Listed below are 6 crystals of space group Cm that contain antimony together with their lattice parameter b, formation energy and lattice parameter c, as calculated in the unnamed code at the LDA level.

```
crystal	b (Å)	formation energy (eV/atom)	c (Å)
Ga3B3Sb5As	3.91	0.231	6.8656
AlGa3B2Sb5As	4.01	0.138	7.0300
Al2Ga3BSb5As	4.13	-0.010	7.1816
GaAlSb2	4.29	-0.126	7.0596
AlGa2InSb3As	4.27	-0.145	7.4098
Al3Ga3Sb5As	4.26	-0.152	7.3487
```

Of the crystals listed, AlGa2InSb3As has the largest lattice parameter c (7.4098 Å) and Ga3B3Sb5As the smallest (6.8656 Å). The lattice parameter c and the formation energy tend to move in opposite directions: a larger lattice parameter c mostly goes with a lower formation energy. The trend does not hold for Al2Ga3BSb5As and GaAlSb2. Although the lattice parameter c of Al2Ga3BSb5As is larger (7.1816 Å against 7.0596 Å), its formation energy of -0.010 eV/atom is higher than the -0.126 eV/atom of GaAlSb2. If we separate out the 3 crystals that contain boron, their mean lattice parameter c comes to 7.0257 Å, compared with 7.2727 Å for the rest.